This table collects calculated values for 8 copper-doped crystals. The properties shown are gap between filled and empty levels and maximum atomic spin moment, and every value comes from HSE06 calculations in VASP 6.6.1. The crystal structures used here were relaxed beforehand with a different method, PBEsol.

```
crystal      crystal structure                                                                defect  gap between filled and empty levels (eV)  max. spin moment of an atom (μB)
ZnHgTeSe                   R3m                                            Cu-doped, cell of 28 atoms                                     0.000                              0.17
Ca2AsCl                   P3m1  Cu-doped, +1.5% biaxial strain in the (0001) plane, cell of 36 atoms                                     0.542                              0.19
ZrHfO4                   P-4m2                                            Cu-doped, cell of 24 atoms                                     1.113                              0.33
BaNiO3                  P6_3mc                                            Cu-doped, cell of 30 atoms                                     1.081                              0.42
Cs2Mg2I3Br3              P-6m2                                            Cu-doped, cell of 30 atoms                                     1.523                              0.45
Mg3Se2S                   Imm2                                            Cu-doped, cell of 30 atoms                                     1.301                              0.46
MgZnO2                    P3m1                                            Cu-doped, cell of 36 atoms                                     2.772                              0.79
HfO2                  P4_2/nmc                                            Cu-doped, cell of 24 atoms                                     1.605                              0.98
```

The gap between filled and empty levels and the maximum atomic spin moment tend to go together here. In most cases, a crystal whose gap between filled and empty levels is larger also has a maximum atomic spin moment that is larger, although there can be exceptions. We can see an exception when we compare Cu-doped ZrHfO4 with Cu-doped BaNiO3. Cu-doped ZrHfO4 has the larger gap between filled and empty levels (1.113 eV against 1.081 eV), and yet its maximum atomic spin moment of 0.33 μB is smaller than the 0.42 μB of Cu-doped BaNiO3. The 3 crystals that contain magnesium have a mean gap between filled and empty levels of 1.865 eV, while the rest have a mean of 0.868 eV. The gap between filled and empty levels spans a range from 0.000 eV for Cu-doped ZnHgTeSe up to 2.772 eV for Cu-doped MgZnO2. These are the smallest and largest values in the table.